Table of elastic constant C33 and longitudinal speed of sound for crystals that contain lutetium

The following table gives elastic constant C33 and longitudinal speed of sound for 7 crystals that contain lutetium. The values were obtained with r2SCAN, as implemented in the unnamed code.

```
crystal            C33 (GPa)  longitudinal speed of sound (km/s)
Lu5Sn3 (P6_3/mcm)        125                                 3.8
LuGaO3 (R3c)             185                                 5.5
Lu3AlO6 (R-3)            238                                 5.7
Lu3InN4 (I4/mmm)         337                                 5.7
Lu2AlGaO6 (R3)           187                                 5.8
LuB2C2 (P4/mbm)          247                                 7.0
LuSc2AlO6 (R3)           278                                 7.4
```

The elastic constant C33 and the longitudinal speed of sound tend to rise together: a higher elastic constant C33 usually comes with a higher longitudinal speed of sound. Lu3InN4 and LuB2C2 run against this tendency. The elastic constant C33 is 337 GPa for Lu3InN4 and 247 GPa for LuB2C2, but the longitudinal speed of sound of Lu3InN4, 5.7 km/s, is lower than that of LuB2C2, 7.0 km/s. Among these crystals, the elastic constant C33 is highest for Lu3InN4, at 337 GPa, and lowest for Lu5Sn3, at 125 GPa.